I calculated the band gaps for 9 crystals of space group P3m1 that contain antimony with HSEsol, using the unnamed plane-wave code, and put the results in the table below. For the geometries, I used structures that had already been relaxed with PBEsol, a different method. The mean atomic mass isn't a calculated result. It follows directly from the formula.

```
crystal    mean atomic mass (u)  band gap (eV)
In3Sb2As                 110.48          0.000
AlGaInSb3                 96.13          0.513
AlGa2Sb3                  88.62          0.838
Ga3Sb2As                  87.94          0.000
AlInSbAs                  84.62          0.575
GaBSb2                    81.01          0.000
Al3Sb2As                  66.56          0.903
Al2SbAs                   62.66          0.930
B3Sb2As                   58.48          0.924
```

AlGa2Sb3 and Ga3Sb2As have nearly the same mean atomic mass (88.62 u and 87.94 u), but clearly different values of band gap: 0.838 eV and 0.000 eV. Going up in mean atomic mass, the band gap mostly goes down: a higher mean atomic mass tends to come with a smaller band gap. A case that breaks the pattern is AlGa2Sb3. Its mean atomic mass is higher than that of GaBSb2 (88.62 u vs. 81.01 u), and still its band gap is larger, 0.838 eV against 0.000 eV for GaBSb2. AlGaInSb3 and Ga3Sb2As are another exception: AlGaInSb3 has the higher mean atomic mass (96.13 u against 87.94 u), but its band gap is larger (0.513 eV against 0.000 eV). The 5 crystals that contain aluminium have a mean band gap of 0.752 eV. The rest come to 0.231 eV.